Formation energy, volume per atom and density of crystals of space group Pm

Calculated formation energy, volume per atom and density of 10 crystals of space group Pm (PBEsol, VASP 6.6.1). The mean atomic mass requires no calculation, only the formula.

\begin{tabular}{lrrrr}
\hline
crystal & mean atomic mass (u) & formation energy (eV/atom) & volume per atom (Å³) & density (g/cm³) \\
\hline
CsRbGe2Cl6 & 57.6 & -1.36 & 31.66 & 3.0 \\
PdPt7Si7Ge & 108.8 & -0.70 & 15.01 & 12.0 \\
Al5GaAs6 & 54.5 & -0.41 & 22.89 & 4.0 \\
AlGa7Sb2As5P & 72.8 & -0.26 & 23.78 & 5.1 \\
SrHfZn3CdSb4 & 106.2 & -0.21 & 23.98 & 7.4 \\
Zr2Ta3NbSn2 & 132.0 & -0.16 & 19.21 & 11.4 \\
Al3In3Co2Ag2 & 75.9 & -0.15 & 17.34 & 7.3 \\
InFeH2Se4 & 61.1 & -0.14 & 19.28 & 5.3 \\
NiAg11Sn3Sb & 107.7 & -0.01 & 17.78 & 10.1 \\
Fe4CoPd & 64.8 & 0.06 & 11.82 & 9.1 \\
\hline
\end{tabular}

On the whole, the density is higher where the mean atomic mass is higher. Al3In3Co2Ag2 is an exception: its mean atomic mass is higher than that of Fe4CoPd (75.9 u against 64.8 u), yet its density is lower (7.3 g/cm³ against 9.1 g/cm³). Although its atoms are heavier, Al3In3Co2Ag2 is the less dense of the two. Its volume per atom, 17.34 Å³ against 11.82 Å³ for Fe4CoPd, accounts for this.